The table lists the distance to the site's neighbours and change in volume per atom of 9 point defects in crystals that contain indium, calculated with PBEsol in VASP 6.6.1.

| crystal | crystal structure | defect | mean distance to neighbours (Å) | change in volume (%) |
|---|---|---|---|---|
| InAlN2 | P3m1 | Ge-doped, −0.75% biaxial strain in the (0001) plane, cell of 32 atoms | 1.95 | 0.90 |
| GaInBi2 | P-4m2 | 25% Zn | 3.38 | -0.76 |
| Al2Ga3InN6 | P-4m2 | 16.7% C | 2.03 | 2.30 |
| Zr2InC | P6_3/mmc | Cd-doped, cell of 32 atoms | 3.24 | 0.00 |
| InAgSe2 | I-42d | 25% Ge | 2.54 | -1.06 |
| In3Sb2As | Imm2 | 16.7% Zn | 2.56 | -4.53 |
| Al2Ga2InN5 | Cm | 10% C | 1.98 | 1.51 |
| Ga2In2As3P | R3m | 16.7% Ge | 2.60 | -0.06 |
| In5SbAs4 | Cm | 20% Pb | 2.80 | 4.65 |

The data show no systematic dependence of change in volume per atom on distance to the site's neighbours. Extremes of change in volume per atom: maximum 4.65 % (In5SbAs4 with 20% Pb), minimum -4.53 % (In3Sb2As with 16.7% Zn). Pair with matching distance to the site's neighbours but differing change in volume per atom: In3Sb2As with 16.7% Zn (2.56 Å, -4.53 %) and Ga2In2As3P with 16.7% Ge (2.60 Å, -0.06 %).